**Films with (111) faces and their surface energy and mean nearest-neighbour distance**

Each row is one of 15 films with (111) faces. The columns give the surface energy and mean nearest-neighbour distance. These were calculated in UPET with PET-OMAD-S.

```
crystal     crystal structure    film  surface energy (J/m²)  mean nearest-neighbour distance (Å)
Ca2Si(111)       antifluorite   4.1 Å                  0.494                                3.074
PdTe2(111)               Pa-3   3.8 Å                  0.514                                2.817
LaIn3(111)         Cu3Au type  10.8 Å                  0.641                                3.255
YIn3(111)          Cu3Au type   7.9 Å                  0.797                                3.163
Ag(111)                   fcc   7.0 Å                  1.004                                2.850
NiSi2(111)           fluorite  12.6 Å                  1.146                                2.306
NiAg3(111)         Cu3Au type   6.8 Å                  1.186                                2.698
Au(111)                   bcc   4.8 Å                  1.224                                2.711
Pd(111)                   fcc  11.4 Å                  1.545                                2.734
Pt(111)                   fcc   4.5 Å                  1.679                                2.758
Rh2P(111)        antifluorite  12.7 Å                  1.932                                2.360
Rh(111)                   fcc   6.5 Å                  2.125                                2.615
Ir2P(111)        antifluorite  16.1 Å                  2.293                                2.379
Ru(111)                   fcc  13.0 Å                  2.470                                2.583
NbIr3(111)         Cu3Au type   6.8 Å                  2.692                                2.681
```

The surface energy and the mean nearest-neighbour distance tend to move in opposite directions. A higher surface energy mostly goes with a smaller mean nearest-neighbour distance. Compare NbIr3(111) and NiSi2(111). NbIr3(111) has a higher surface energy, 2.692 J/m² against 1.146 J/m². Yet its mean nearest-neighbour distance is larger, 2.681 Å against 2.306 Å. A further exception is Pt(111) compared with NiAg3(111). The surface energy of Pt(111) is higher, 1.679 J/m² compared with 1.186 J/m². Yet its mean nearest-neighbour distance, 2.758 Å, is larger than the 2.698 Å of NiAg3(111). The surface energy ranges from 0.494 J/m² for Ca2Si(111) to 2.692 J/m² for NbIr3(111).